Crystals that contain phosphorus and their minimum direct gaps

The numbers below are calculated, not measured. They give minimum direct gaps for 13 crystals that contain phosphorus, from WC runs in FLEUR MaX-R8.1. The structures were relaxed first, with PBEsol. These calculations used them as they were. The mean atomic mass is not a result of the runs. It comes from the formula.

```json
[
  {"crystal": "B4PN3 (Cm)", "minimum direct gap (eV)": 1.87, "mean atomic mass (u)": 14.5},
  {"crystal": "NiP2 (C2/c)", "minimum direct gap (eV)": 0.26, "mean atomic mass (u)": 40.2},
  {"crystal": "RuP2 (Pnnm)", "minimum direct gap (eV)": 0.98, "mean atomic mass (u)": 54.3},
  {"crystal": "AlInAsP (R3m)", "minimum direct gap (eV)": 0.71, "mean atomic mass (u)": 61.9},
  {"crystal": "GaInAsP (P3m1)", "minimum direct gap (eV)": 0.22, "mean atomic mass (u)": 72.6},
  {"crystal": "GaAlP2 (Cm)", "minimum direct gap (eV)": 1.79, "mean atomic mass (u)": 39.7},
  {"crystal": "Ga4As3P (P-4m2)", "minimum direct gap (eV)": 0.68, "mean atomic mass (u)": 66.8},
  {"crystal": "RbCaInP2 (P-4m2)", "minimum direct gap (eV)": 0.95, "mean atomic mass (u)": 60.5},
  {"crystal": "CdHgPBr (Pmm2)", "minimum direct gap (eV)": 1.05, "mean atomic mass (u)": 106.0},
  {"crystal": "GaInP2 (P-4m2)", "minimum direct gap (eV)": 0.88, "mean atomic mass (u)": 61.6},
  {"crystal": "GaAlP2 (P-4m2)", "minimum direct gap (eV)": 1.54, "mean atomic mass (u)": 39.7},
  {"crystal": "Ca2PI (R-3m)", "minimum direct gap (eV)": 1.76, "mean atomic mass (u)": 59.5},
  {"crystal": "Ca3PCl3 (Pm-3m)", "minimum direct gap (eV)": 1.66, "mean atomic mass (u)": 36.8}
]
```

- For minimum direct gap, B4PN3 is at the top with 1.87 eV. GaInAsP is at the bottom with 0.22 eV.
- There is a rough inverse trend. A higher mean atomic mass mostly comes with a smaller minimum direct gap.
- NiP2 and CdHgPBr are a counterexample. With 106.0 u against 40.2 u, CdHgPBr has the higher mean atomic mass. But its minimum direct gap is larger: 1.05 eV, against 0.26 eV for NiP2.
- Of these crystals, 3 contain arsenic. Their mean minimum direct gap is 0.54 eV, against 1.27 eV for the rest.
- NiP2 and GaAlP2 (P-4m2) are close in mean atomic mass (40.2 u, 39.7 u) but not in minimum direct gap (0.26 eV, 1.54 eV).

Not all of these crystals may be possible to make. The calculations do not show that, and some exist only on paper.